We calculate the band gaps of 10 crystals that contain selenium with PBEsol in Elk 10.4.9 and collect the values in the table below. All structures were relaxed with HSE06 before these calculations. The formula alone fixes the mean atomic mass, so it is not a calculated result.

```
crystal	band gap (eV)	mean atomic mass (u)
Ga4Si2SeS (I-4)	1.073	55.8
PbSe (rock salt)	0.281	143.1
NaAsSe2 (R3m)	0.471	64.0
AlGaAu2Se4 (I-4)	0.000	100.8
GeSe2 (I-42d)	1.693	76.9
AlGaCu2Se4 (I-4)	0.458	67.5
MgSe (zinc blende)	2.501	51.6
CdSe (wurtzite)	0.471	95.7
LiAsSe2 (R3m)	0.483	60.0
Cd2SeS (P3m1)	0.608	84.0
```

Crystals with a higher mean atomic mass mostly have a smaller band gap. GeSe2 breaks the pattern relative to LiAsSe2. Its mean atomic mass is higher (76.9 u against 60.0 u), and still its band gap is larger (1.693 eV against 0.483 eV).

The tendency fails again for Cd2SeS against NaAsSe2. With 84.0 u, Cd2SeS has a higher mean atomic mass than NaAsSe2 with 64.0 u, while its band gap, 0.608 eV, is larger than the 0.471 eV of NaAsSe2. Of all entries, MgSe reaches the largest band gap (2.501 eV), while AlGaAu2Se4 stays at the smallest (0.000 eV). The band gaps here come from PBEsol, which usually gives smaller values than experiment.